### Films that contain tin: density of states near the Fermi level and work function

For 11 films that contain tin, we collect here the density of states near the Fermi level and work function as obtained from PBE calculations carried out in GPAW. The structures used here had previously been relaxed with PBEsol.

```
crystal            crystal structure                    film  DOS within 0.2 eV of the Fermi level (states/eV per atom)  work function (eV)
Li2CdGe2Sn(11-20)                R3m                   8.9 Å                                                       0.21                 3.9
ZnSnN2(11-20)                  P-6m2                   7.3 Å                                                       0.25                 4.4
CuSn4(110)                      Ccce                   5.6 Å                                                       0.40                 4.2
CuSn(11-20)                NiAs type                   8.2 Å                                                       0.44                 4.5
SnTeSe(11-20)                   P3m1                  10.3 Å                                                       0.44                 4.6
In3Au2Sn(11-20)                  R3m                   9.3 Å                                                       0.46                 4.2
InSn(100)                       C2/m                  10.8 Å                                                       0.47                 3.8
PdSn4(001)                      Ccce                   9.6 Å                                                       0.50                 4.4
HfSn(11-20)                        –  8 Å, Hf at the surface                                                       0.52                 3.7
NaSnS2(11-20)                   R-3m                   3.8 Å                                                       0.57                 4.3
CoCuSn(11-20)               P6_3/mmc                   6.4 Å                                                       1.12                 4.4
```

Among these crystals, CoCuSn(11-20) has the highest density of states near the Fermi level, at 1.12 states/eV per atom, while Li2CdGe2Sn(11-20) has the lowest, at 0.21 states/eV per atom. Within this table, the density of states near the Fermi level and the work function show no clear relation to each other. The mean density of states near the Fermi level is 0.65 states/eV per atom among the 3 crystals that contain copper and 0.43 states/eV per atom among the remaining ones.